For 12 point defects in crystals that contain arsenic, the change in volume per atom and distance to the site's neighbours were calculated with PBE, using Quantum ESPRESSO, and the results are collected in the following table.

```
crystal     crystal structure                                                                 defect  change in volume (%)  mean distance to neighbours (Å)
NbAs                   I4_1md                                                                 10% Zr                 1.438                             2.69
K2NiAs2                  C2/c                                             Pd-doped, cell of 30 atoms                 1.278                             2.54
Sr2TlAsI2               P-6m2  Cd-doped, +0.75% biaxial strain in the (0001) plane, cell of 24 atoms                 1.264                             3.74
BaAgAs               P6_3/mmc                                             Cd-doped, cell of 24 atoms                 0.992                             2.72
Al6SbAs5                 P3m1                                                                 20% Ge                 0.472                             2.52
NaScAg2As2              P-62m                                             Zr-doped, cell of 36 atoms                 0.063                             3.22
In2AsN                 Pmn2_1                       12.5% S, +2.4% biaxial strain in the (001) plane                −0.247                             2.67
In6SbAs4P                  R3                                             Si-doped, cell of 24 atoms                −0.401                             2.60
MoAs                   I4_1md                         25% P, +0.5% biaxial strain in the (001) plane                −2.052                             2.51
SrNi2As2               I4/mmm                           25% P, +3% biaxial strain in the (001) plane                −2.143                             2.24
In2AsP                    R3m                                             Zn-doped, cell of 28 atoms                −2.388                             2.46
Tl3AsO4                  P6_3                                             Si-doped, cell of 32 atoms                −3.439                             1.65
```

At one end of the range lies Cd-doped Sr2TlAsI2, whose distance to the site's neighbours of 3.74 Å is the largest in the table. At the other end lies Si-doped Tl3AsO4, with 1.65 Å. If the crystals are compared pairwise, the one with the larger distance to the site's neighbours mostly also has the larger change in volume per atom. The trend does not hold for Zr-doped NaScAg2As2 and Pd-doped K2NiAs2: although Zr-doped NaScAg2As2 has the larger distance to the site's neighbours of the two (3.22 Å against 2.54 Å), its change in volume per atom of 0.063 % is smaller than the 1.278 % of Pd-doped K2NiAs2.